For 9 crystals that contain lithium, the mean nearest-neighbour distance and shear modulus are given in the following table. The values were obtained from calculations with PBE in the unnamed plane-wave code.

\begin{tabular}{lrr}
\hline
crystal & mean nearest-neighbour distance (Å) & shear modulus (GPa) \\
\hline
LiCl (rock salt) & 2.575 & 20.27 \\
NaLi2TlTe3 (P4/mmm) & 2.989 & 8.26 \\
LiZn2Ru (Heusler) & 2.607 & 38.26 \\
Li2F (CdI2 type) & 2.043 & 15.11 \\
LiAl2Co (Heusler) & 2.537 & 70.01 \\
Li2TaPO6 (R3) & 1.805 & 128.41 \\
LiSbS3 (R3c) & 2.507 & 25.02 \\
Na2LiCu3Cl6 (P31m) & 2.396 & 6.10 \\
Li2Zn2AsP (P-4m2) & 2.520 & 45.35 \\
\hline
\end{tabular}

Of all crystals in the table, Li2TaPO6 has the highest shear modulus, 128.41 GPa, while Na2LiCu3Cl6 has the lowest shear modulus, 6.10 GPa. If the mean nearest-neighbour distance and the shear modulus of the crystals are compared, no clear pattern is found. Clearly different values of shear modulus are obtained for LiCl (20.27 GPa) and LiAl2Co (70.01 GPa), even though their mean nearest-neighbour distance is nearly the same (2.575 Å and 2.537 Å).